Formation energy and band gap of crystals of space group P2_1/c

Below you will find 11 crystals of space group P2_1/c, together with their formation energy and band gap. These numbers were calculated using GPAW 26.7.0 and PBE. The mean atomic mass is fixed by the formula alone, so it does not depend on the calculations.

| crystal | mean atomic mass (u) | formation energy (eV/atom) | band gap (eV) |
|---|---|---|---|
| Na2ZnTe2 | 73.31 | -0.7361 | 1.71 |
| TaRuO4 | 57.67 | -1.7660 | 0.00 |
| SnPSe3 | 77.32 | -0.2494 | 1.27 |
| TaFeO4 | 50.13 | -2.1151 | 0.60 |
| TaPO | 75.97 | -1.3756 | 0.00 |
| LaTaO4 | 63.98 | -3.2174 | 3.48 |
| PbPSe3 | 95.02 | -0.3254 | 1.66 |
| SiPSe3 | 59.19 | -0.0230 | 1.32 |
| LuTaO4 | 69.99 | -3.1745 | 3.76 |
| PdPtGe2 | 111.69 | -0.4668 | 0.00 |
| GePSe3 | 68.10 | -0.1407 | 1.39 |

In this table, the band gap and the formation energy show no clear relation to each other. Look at SiPSe3 1.32 eV, GePSe3 1.39 eV, SnPSe3 1.27 eV, PbPSe3 1.66 eV. One element moves down its group each time, yet the band gap does not change in a single direction.